This page collects calculated maximum atomic spin moment and band gap for 7 crystals of four elements. The calculations used AM05+U as implemented in VASP. The geometries used here were relaxed with r2SCAN in a separate step.

| crystal | structure | max. spin moment of an atom (μB) | band gap (eV) |
|---|---|---|---|
| La3Al2FeO9 | Cmmm | 4.31 | 1.503 |
| Li3Fe3PdO8 | R-3m | 4.27 | 1.260 |
| Ba2NbFeO6 | P4/mmm | 4.26 | 0.000 |
| Ti2FeNiO6 | R3 | 3.73 | 1.369 |
| VCuBr2F | P2/m | 2.71 | 0.944 |
| Mg4Zn3NiO8 | P3m1 | 1.78 | 1.819 |
| Mg2ZnNiO4 | Pm | 1.76 | 1.466 |

In this set, the band gap does not follow the maximum atomic spin moment in any clear way. The largest band gap in the table belongs to Mg4Zn3NiO8 (1.819 eV), the smallest to Ba2NbFeO6 (0.000 eV). La3Al2FeO9 and Ba2NbFeO6 have nearly the same maximum atomic spin moment (4.31 μB and 4.26 μB) but clearly different band gaps (1.503 eV and 0.000 eV). Crystals that contain nickel (3 of them) average 1.551 eV in band gap, compared with 0.927 eV for the remaining entries.

Not every crystal listed here is known to be possible to make, and some exist only as calculations.